## Computed density of states near the Fermi level, mean nearest-neighbour distance, surface energy and work function of films with (10-10) faces

We computed density of states near the Fermi level, mean nearest-neighbour distance, surface energy and work function with PBE in CP2K 2026.2 for 10 films with (10-10) faces, and the table gives the results.

\begin{tabular}{lrrrrrr}
\hline
crystal & crystal structure & film & DOS within 0.2 eV of the Fermi level (states/eV per atom) & mean nearest-neighbour distance (Å) & surface energy (J/m²) & work function (eV) \\
\hline
HfTa2C3(10-10) & P-3m1 & 11.0 Å & 0.3 & 2.11 & 3.821 & 4.5 \\
TiWN2(10-10) & P-3m1 & 9.8 Å & 0.4 & 2.05 & 1.195 & 3.9 \\
MoC(10-10) & NiAs type & 7.5 Å & 0.4 & 2.14 & 2.224 & 4.7 \\
Al(10-10) & hcp & 9.8 Å & 0.5 & 2.82 & 0.830 & 4.1 \\
CoAuAs2(10-10) & P-3m1 & 13.3 Å & 0.6 & 2.45 & 0.533 & 4.7 \\
NiSb(10-10) & NiAs type & 13.8 Å & 0.7 & 2.58 & 0.753 & 4.6 \\
AlNi(10-10) & R-3m & 3.9 Å & 0.7 & 2.41 & 1.606 & 4.3 \\
NiS(10-10) & NiAs type & 9.0 Å & 0.8 & 2.34 & 0.494 & 5.2 \\
Ti(10-10) & hcp & 7.6 Å & 1.8 & 2.81 & 2.016 & 3.6 \\
Sc(10-10) & hcp & 11.5 Å & 2.0 & 3.15 & 1.207 & 3.5 \\
\hline
\end{tabular}

At one end of the density of states near the Fermi level range we find Sc(10-10) with 2.0 states/eV per atom, and at the other end HfTa2C3(10-10) with 0.3 states/eV per atom. On the whole, the mean nearest-neighbour distance follows the density of states near the Fermi level: a crystal with a higher density of states near the Fermi level usually has a larger mean nearest-neighbour distance. The tendency does not hold for NiS(10-10) compared with Al(10-10). Although the density of states near the Fermi level of NiS(10-10) is higher, at 0.8 states/eV per atom against 0.5 states/eV per atom, its mean nearest-neighbour distance of 2.34 Å is smaller than the 2.82 Å of Al(10-10).